The Poisson's ratio and band gap of crystals that contain selenium, calculated

Listed below are 10 crystals that contain selenium with their Poisson's ratio and band gap. All values were calculated with PBE+D3(BJ), using the unnamed plane-wave code.

```
crystal     structure  Poisson's ratio  band gap (eV)
GaInSe2          C2/m            0.235            0.7
W2Te3Se         P-6m2            0.173            0.4
ZrPtSe2S2          Pm            0.254            0.3
Ge2SnSe3S3       P31m            0.255            0.3
W2TeSe3         P-6m2            0.187            0.6
CdSe        rock salt            0.304            0.0
Se2S               C2            0.228            0.9
InSe            P-6m2            0.267            0.3
Al4Te2SeS        P3m1            0.250            0.9
HfPt3Se8         C2/m            0.269            0.0
```

As a rule, though with exceptions, a crystal with a higher Poisson's ratio here has a smaller band gap. Al4Te2SeS goes against this. Its Poisson's ratio is higher than that of W2Te3Se (0.250 against 0.173), yet its band gap is larger (0.9 eV against 0.4 eV).